Comparison of elastic constant C13 and formation energy across crystals of space group P3m1

The table below lists the elastic constant C13 and formation energy of 14 crystals of space group P3m1, as calculated with PET-OMat-S in UPET.

```
crystal    C13 (GPa)  formation energy (eV/atom)
TaV2SiC2      156.79                       -0.55
HfWN2         197.86                       -0.62
Ga2BSbAs2      30.06                       -0.05
Al3NiPd        72.42                       -0.68
AlIn2SbN2      19.97                       -0.30
InNiAu2Sn      54.88                       -0.03
B6Sb5P         37.86                        0.33
TiCrWN3       225.50                       -0.71
In3SbPN        35.84                        0.13
MgPbS2         28.44                       -0.85
InBSb2         50.94                        0.43
Al6SbN5        42.44                       -1.12
CuAgRu         93.73                        0.33
Al6Pt3Ir      103.01                       -0.95
```

When the elastic constant C13 is compared with the formation energy, no consistent pattern is found for these crystals. At one end of the range lies TiCrWN3, whose elastic constant C13 of 225.50 GPa is the highest in the table. At the other end lies AlIn2SbN2, with 19.97 GPa. If the crystals that contain antimony are taken separately, 6 in number, their mean elastic constant C13 is found to be 36.19 GPa, compared with 116.58 GPa for the remainder.